# Worked example: band gaps of crystals of four elements

This exercise uses 10 crystals of four elements. Their band gaps come from calculations with PBEsol in GPAW 26.7.0. The atomic positions and cells had already been relaxed with PBE. The mean atomic mass was worked out from the formula. It is not a result of the calculations.

```
crystal      structure  band gap (eV)  mean atomic mass (u)
TiHgSbN           P3m1          0.000                 96.06
Pt2IrMo3Si3       P3m1          0.000                106.05
ZrTiSi2Ge2        F222          0.000                 56.75
ZnFeRuGe        I4/mmm          0.000                 73.73
Ba2NaLiP2        P-62m          0.742                 61.09
ScAlBi2O6         Imm2          1.624                 58.59
ScAl2InN4           Pm          2.055                 33.72
Sr2TaAlO6        Fm-3m          3.531                 47.92
NaLi3C2O6         C2/m          3.912                 13.65
Al3As2PO12          C2          3.990                 25.21
```

Sort the crystals by mean atomic mass. The band gap then mostly falls. So a higher mean atomic mass tends to mean a smaller band gap. Compare Ba2NaLiP2 and ZrTiSi2Ge2. The mean atomic mass is higher for Ba2NaLiP2, 61.09 u against 56.75 u. Still, the band gap of Ba2NaLiP2 is larger, 0.742 eV against 0.000 eV. 4 crystals in the table contain oxygen. Their mean band gap is 3.264 eV. The other crystals have a mean band gap of 0.466 eV.